Calculations with CP2K at the PBE level supply the minimum direct gap, ionisation energy and electron affinity of the 17 films that contain aluminium assembled in the table. All crystals were first relaxed at the PBEsol level, and these structures were then used throughout.

| crystal | crystal structure | film | minimum direct gap (eV) | ionisation energy (eV) | electron affinity (eV) |
|---|---|---|---|---|---|
| AlGaIn2O6(11-20) | R-3 | 10.5 Å | 1.4 | 6.669 | 5.223 |
| LiAlO2(11-20) | R-3m | 8.4 Å | 3.5 | 5.930 | 2.380 |
| Al2AsP(11-20) | P3m1 | 3.9 Å | 2.3 | 5.891 | 3.790 |
| GaAl3N4(100) | Pmn2_1 | 6.3 Å | 2.6 | 5.872 | 3.317 |
| Al4InAs3P2(11-20) | R3m | 4.0 Å | 2.1 | 5.819 | 3.819 |
| GaAlN2(11-20) | R3m | 9.4 Å | 2.2 | 5.708 | 3.611 |
| AlInP2(11-20) | R3m | 8.0 Å | 1.8 | 5.705 | 4.217 |
| Al2GaAs3(11-20) | P3m1 | 4.0 Å | 1.9 | 5.553 | 3.768 |
| Al5As3P2(010) | Cm | 7.9 Å | 1.5 | 5.462 | 4.222 |
| AlGaInP3(110) | C222_1 | 15.9 Å | 1.0 | 5.219 | 4.491 |
| AlGa2As3(010) | Imm2 | 18.1 Å | 1.2 | 5.044 | 4.175 |
| AlBP2(11-20) | P3m1 | 10.5 Å | 1.0 | 4.938 | 4.181 |
| Al4GaAs5(100) | I-4 | 9.0 Å | 0.6 | 4.903 | 4.349 |
| CaAlInO4(11-20) | R3m | 8.5 Å | 2.0 | 4.873 | 2.913 |
| ScAl2InN4(11-20) | P3m1 | 8.3 Å | 1.5 | 4.755 | 3.280 |
| ScAlGaN3(11-20) | P3m1 | 8.1 Å | 1.8 | 4.527 | 2.685 |
| ScAlN2(10-10) | R-3m | 3.5 Å | 1.9 | 4.374 | 2.718 |

In most of these crystals a larger electron affinity is matched by a smaller minimum direct gap, although this holds as a tendency rather than a rule. One departure from the trend concerns Al2AsP(11-20) and ScAlGaN3(11-20). Although the electron affinity of Al2AsP(11-20) is larger, at 3.790 eV compared with 2.685 eV, its minimum direct gap is larger, 2.3 eV against 1.8 eV. A mean minimum direct gap of 2.3 eV is found for the 3 crystals that contain oxygen, whereas the others reach an average of 1.7 eV.